**Data on transverse speed of sound and density for crystals of space group C2/m**

For each of 17 crystals of space group C2/m, the table gives transverse speed of sound and density. The values come from calculations with PBE, carried out in the unnamed code.

<table>
<tr><th>crystal</th><th>transverse speed of sound (km/s)</th><th>density (g/cm³)</th></tr>
<tr><td>NiCu2Pt</td><td>2.4</td><td>12.5</td></tr>
<tr><td>HfTa2Mo2C5</td><td>4.0</td><td>11.8</td></tr>
<tr><td>Al2Cu2Pt</td><td>2.1</td><td>9.1</td></tr>
<tr><td>HfTi5W2C8</td><td>4.8</td><td>8.7</td></tr>
<tr><td>AlGa6N7</td><td>4.7</td><td>6.8</td></tr>
<tr><td>Cd2Bi2O7</td><td>1.6</td><td>6.5</td></tr>
<tr><td>GaInO3</td><td>3.0</td><td>6.0</td></tr>
<tr><td>ZnGeO3</td><td>3.0</td><td>5.6</td></tr>
<tr><td>Cd2Sb2O7</td><td>2.1</td><td>5.4</td></tr>
<tr><td>Sc4InN5</td><td>5.0</td><td>5.1</td></tr>
<tr><td>Sc4AlInN6</td><td>5.1</td><td>5.0</td></tr>
<tr><td>Mg4Zn3O7</td><td>4.3</td><td>4.9</td></tr>
<tr><td>YSc4N5</td><td>5.5</td><td>4.6</td></tr>
<tr><td>LiCuO2</td><td>3.0</td><td>4.3</td></tr>
<tr><td>Sc6AlN7</td><td>6.0</td><td>4.2</td></tr>
<tr><td>K2MgSnF6</td><td>2.3</td><td>3.4</td></tr>
<tr><td>Na3LiH8Cl4O4</td><td>2.5</td><td>1.7</td></tr>
</table>

Of all entries, Sc6AlN7 has the highest transverse speed of sound, 6.0 km/s, and Cd2Bi2O7 the lowest transverse speed of sound, 1.6 km/s. A relation between density and transverse speed of sound cannot be made out from these values.